# Calculated gap between filled and empty levels and maximum atomic spin moment for point defects in crystals that contain selenium

For 7 point defects in crystals that contain selenium, gap between filled and empty levels and maximum atomic spin moment were computed using PBE0 in VASP, and the results are collected below. Geometries come from an earlier relaxation with r2SCAN.

| crystal | crystal structure | defect | gap between filled and empty levels (eV) | max. spin moment of an atom (μB) |
|---|---|---|---|---|
| Sc2MnSe4 | spinel | Sc vacancy, cell of 27 atoms | 0.0 | 4.4 |
| Mg5Te3Se2 | C2/m | Mg vacancy (site 3 of 3), cell of 39 atoms | 0.9 | 0.2 |
| Cd3TeSe2 | Cmc2_1 | Sb-doped, cell of 36 atoms | 1.0 | 0.2 |
| Ga2Se3 | Cc | 8.33% Ge | 1.2 | 0.2 |
| CrAgSe2 | R3m | Rb-doped, cell of 28 atoms | 1.5 | 3.3 |
| Na3AsSe3 | R3c | Sn-doped, cell of 28 atoms | 1.6 | 0.3 |
| Cr2CdSe4 | spinel | Ti-doped, cell of 28 atoms | 1.8 | 3.3 |

Of all entries, Ti-doped Cr2CdSe4 has the largest gap between filled and empty levels (1.8 eV) and the Sc vacancy in Sc2MnSe4 the smallest (0.0 eV). Within this set, the gap between filled and empty levels cannot be read off from the maximum atomic spin moment.